# Change in volume per atom, distance to the site's neighbours and maximum gap near the Fermi level for a set of carbon-doped crystals

This table gathers calculated values of change in volume per atom, distance to the site's neighbours and maximum gap near the Fermi level for 16 carbon-doped crystals. The calculations used r2SCAN and were run in VASP 6.6.1.

```
crystal     crystal structure                     defect  change in volume (%)  mean distance to neighbours (Å)  max. gap near the Fermi level (eV)
Si5Ge3                     Pm  C-doped, cell of 32 atoms                  -4.1                            2.033                                 0.4
Ga3AlAs4                 P3m1  C-doped, cell of 32 atoms                  -3.6                            2.060                                 0.8
GaAs                 wurtzite  C-doped, cell of 36 atoms                  -3.3                            2.041                                 0.8
In4SbP3                 P-43m  C-doped, cell of 32 atoms                  -2.8                            2.231                                 0.2
SiB3                     Imma  C-doped, cell of 32 atoms                  -0.9                            1.776                                 1.6
B6As                     R-3m  C-doped, cell of 28 atoms                  -0.7                            1.786                                 2.7
Zr3Si3N8                   R3  C-doped, cell of 28 atoms                   0.1                            2.093                                 1.7
B6PN5                      R3  C-doped, cell of 48 atoms                   0.3                            1.619                                 3.6
AlGa5N6                    R3  C-doped, cell of 48 atoms                   0.5                            1.961                                 2.4
Sn3N4                    P31c  C-doped, cell of 28 atoms                   0.7                            2.111                                 0.7
AlGa3In2N6               P3m1  C-doped, cell of 36 atoms                   0.7                            1.984                                 0.9
AlN                  P6_3/mmc  C-doped, cell of 48 atoms                   0.8                            2.014                                 3.1
Al2GaIn3N6                 Cm  C-doped, cell of 24 atoms                   0.8                            1.924                                 0.8
BN                   wurtzite  C-doped, cell of 36 atoms                   0.8                            1.580                                 5.2
HfSiO4               I4_1/amd  C-doped, cell of 36 atoms                   1.3                            1.770                                 1.9
Si5GeN8                    Pm  C-doped, cell of 28 atoms                   1.3                            1.806                                 2.9
```

C-doped BN shows the largest maximum gap near the Fermi level in the table, at 5.2 eV, while C-doped In4SbP3 shows the smallest, at 0.2 eV. The distance to the site's neighbours and the maximum gap near the Fermi level broadly move in opposite directions: where the distance to the site's neighbours is larger, the maximum gap near the Fermi level is mostly smaller.

An exception appears for C-doped AlN and C-doped SiB3, where C-doped AlN has the larger distance to the site's neighbours (2.014 Å against 1.776 Å) but a larger maximum gap near the Fermi level (3.1 eV against 1.6 eV). For the 4 crystals that contain boron, the maximum gap near the Fermi level averages 3.3 eV. The other crystals average 1.4 eV. For C-doped Si5Ge3 and C-doped AlN, the distance to the site's neighbours is almost the same (2.033 Å and 2.014 Å), while the maximum gap near the Fermi level differs markedly (0.4 eV and 3.1 eV).